**The density of states near the Fermi level, density and Fermi velocity of crystals that contain gold**

What follows is a table of 11 crystals that contain gold with their density of states near the Fermi level, density and Fermi velocity, each value calculated with TPSS in VASP.

| crystal | structure | DOS within 0.2 eV of the Fermi level (states/eV per atom) | density (g/cm³) | mean Fermi velocity (×10⁵ m/s) |
|---|---|---|---|---|
| BeAu | CsCl type | 0.235 | 13.3 | 13.3 |
| Li2AuSn | F-43m | 0.254 | 7.9 | 10.6 |
| MgAuSn | half-Heusler | 0.342 | 8.3 | 10.1 |
| AuSn2 | I4/mmm | 0.348 | 10.3 | 9.7 |
| LiAuSn2 | P-3m1 | 0.355 | 8.1 | 9.8 |
| NiAu2Sn | Heusler | 0.592 | 14.1 | 5.9 |
| AuPd | R-3m | 0.681 | 15.6 | 4.9 |
| AuPt | CsCl type | 0.781 | 19.8 | 4.3 |
| TiAu | CsCl type | 1.043 | 11.8 | 3.0 |
| NiAu | R-3m | 1.231 | 14.9 | 3.0 |
| NiAu | CsCl type | 1.285 | 15.3 | 2.5 |

AuPt comes out with the highest density in the table (19.8 g/cm³), and Li2AuSn with the lowest density (7.9 g/cm³). The Fermi velocity and the density broadly run against each other here, so that a higher Fermi velocity usually comes with a lower density. An example that does not follow the pattern is BeAu, whose Fermi velocity of 13.3 ×10⁵ m/s exceeds the 9.8 ×10⁵ m/s of LiAuSn2, while the density of BeAu (13.3 g/cm³) is higher than that of LiAuSn2 (8.1 g/cm³). I also found AuPd and TiAu running the other way. The Fermi velocity of AuPd is higher than that of TiAu, 4.9 ×10⁵ m/s versus 3.0 ×10⁵ m/s, and yet the density of AuPd is higher, at 15.6 g/cm³ versus 11.8 g/cm³. The 5 crystals that contain tin have a mean density of 9.7 g/cm³, while the others average 15.1 g/cm³.